### Calculated electronic permittivity, birefringence and lattice parameter a of crystals of space group P-42_1m

Below you will find 9 crystals of space group P-42_1m, together with their electronic permittivity, birefringence and lattice parameter a. These numbers were calculated using VASP and PBEsol.

| crystal | electronic relative permittivity | birefringence, extraordinary less ordinary index | a (Å) |
|---|---|---|---|
| HfTiO4 | 6.2 | 0.142 | 4.704 |
| MgTaNbO6 | 5.6 | 0.101 | 4.726 |
| ZrGeO4 | 5.0 | 0.123 | 4.631 |
| ZrHfO4 | 4.9 | 0.136 | 4.832 |
| HfGeO4 | 4.7 | 0.119 | 4.614 |
| HfSnO4 | 4.6 | 0.122 | 4.793 |
| HfSiO4 | 4.4 | 0.098 | 4.489 |
| SiGeO4 | 3.9 | 0.070 | 4.318 |
| CaBrCl | 3.1 | 0.025 | 6.541 |

Of the crystals in the table, HfTiO4 has the highest birefringence, at 0.142, and CaBrCl has the lowest, at 0.025. The birefringence and the electronic permittivity tend to rise together in this table, although not without exception. Compared with MgTaNbO6, ZrHfO4 has the higher birefringence (0.136 against 0.101), yet its electronic permittivity of 4.9 is lower than the 5.6 of MgTaNbO6.